Crystals that contain niobium: formation energies

For this exercise I calculated the formation energies of 10 crystals that contain niobium with PBEsol, running VASP, and collected the results in the table below. I did not calculate the mean atomic mass. It comes directly from the chemical formula.

```
crystal     structure  mean atomic mass (u)  formation energy (eV/atom)
Hf3Nb            Pmm2                   157                        0.09
Nb6SnPb          Pm-3                   110                       -0.08
Nb3Ge           Pm-3n                    88                       -0.34
TaNb5P6           P-6                    69                       -0.50
NbW2CN2            Cm                    83                       -0.69
NbVAsP           Imm2                    62                       -0.82
HfTa2Nb2N5       Amm2                    80                       -1.33
Ta5Nb5N12        P321                    70                       -1.34
Zr6NbN7          R-3m                    53                       -1.86
CaNbVO6           P-1                    31                       -2.81
```

Of all entries, Hf3Nb has the highest formation energy, at 0.09 eV/atom, and CaNbVO6 the lowest, at -2.81 eV/atom. A higher mean atomic mass tends to come with a higher formation energy here, although the pattern is not strict. Among the exceptions I count HfTa2Nb2N5 and TaNb5P6. Here the crystal with the higher mean atomic mass, HfTa2Nb2N5 (80 u against 69 u), has the lower formation energy (-1.33 eV/atom against -0.50 eV/atom).